Effective electron mass, mean nearest-neighbour distance and band gap for a set of crystals that contain mercury

The effective electron mass, mean nearest-neighbour distance and band gap shown below were computed for 13 crystals that contain mercury using r2SCAN in the unnamed plane-wave code.

| crystal | structure | electron mass (mₑ) | mean nearest-neighbour distance (Å) | band gap (eV) |
|---|---|---|---|---|
| HgSO4 | F-43m | 0.48 | 1.59 | 2.29 |
| Be3HgO4 | I-42m | 0.33 | 1.75 | 2.07 |
| Sc2HgS4 | P-42m | 0.29 | 2.47 | 1.80 |
| Li2HgSiSe4 | I-42m | 0.19 | 2.39 | 1.60 |
| Li2HgSiSe4 | Ama2 | 0.15 | 2.38 | 1.51 |
| Zn3HgSeS3 | P3m1 | 0.14 | 2.38 | 1.26 |
| MgHgS2 | P3m1 | 0.15 | 2.49 | 1.16 |
| Zn2CdHgS4 | R3m | 0.14 | 2.40 | 1.05 |
| Zn3HgSe4 | Cm | 0.09 | 2.48 | 0.97 |
| Mg2Cd2HgTe5 | R3m | 0.10 | 2.82 | 0.91 |
| ZnCdHgO3 | C2/m | 0.26 | 2.08 | 0.70 |
| HgPbTe2 | R3m | 0.12 | 2.92 | 0.57 |
| HgPb2SeS2 | P-3m1 | 0.21 | 2.91 | 0.45 |

A larger mean nearest-neighbour distance generally goes along with a smaller band gap in this set. An example of an exception is provided by Sc2HgS4 and ZnCdHgO3. The mean nearest-neighbour distance is larger for Sc2HgS4 (2.47 Å) than for ZnCdHgO3 (2.08 Å), but the band gap is larger for Sc2HgS4, at 1.80 eV against 0.70 eV.

The calculations leave open whether all of these crystals can be made. Several exist, so far, only on paper.